### Results for crystals of space group I4mm: net spin moments per atom

In CP2K, we ran PBE calculations on 15 crystals of space group I4mm. The table holds the resulting net spin moments per atom. For the structure relaxation, PBEsol was used, which is not the method behind the values shown here. The mean atomic mass follows from the formula of each crystal, so it is not a calculated result.

<table>
<tr><th>crystal</th><th>mean atomic mass (u)</th><th>net moment per atom (μB)</th></tr>
<tr><td>TaCrN2</td><td>65</td><td>0.512</td></tr>
<tr><td>LaScNiO4</td><td>44</td><td>0.084</td></tr>
<tr><td>TiAlBi2O6</td><td>59</td><td>0.066</td></tr>
<tr><td>AlCoPt</td><td>94</td><td>0.312</td></tr>
<tr><td>TaVSe5</td><td>90</td><td>0.096</td></tr>
<tr><td>Li4Fe4SbAsP2</td><td>42</td><td>0.103</td></tr>
<tr><td>Fe4CoNi5Ru2</td><td>65</td><td>1.273</td></tr>
<tr><td>MnCoPt</td><td>103</td><td>0.000</td></tr>
<tr><td>AlCoRu</td><td>62</td><td>0.706</td></tr>
<tr><td>BaMgIrO4</td><td>60</td><td>0.136</td></tr>
<tr><td>InFeMo</td><td>89</td><td>0.467</td></tr>
<tr><td>BaCaVO4</td><td>42</td><td>0.122</td></tr>
<tr><td>ZrRuPb2O6</td><td>70</td><td>0.200</td></tr>
<tr><td>MnFeCo</td><td>57</td><td>2.095</td></tr>
<tr><td>LuVAg</td><td>111</td><td>0.000</td></tr>
</table>

Averaged over the 4 crystals that contain iron, the net spin moment per atom comes to 0.985 μB. The other crystals average 0.203 μB. If you sort the crystals by net spin moment per atom, the mean atomic mass column shows no clear pattern.

Whether all of these crystals can be made is not something these calculations can show. Some exist only as computed structures.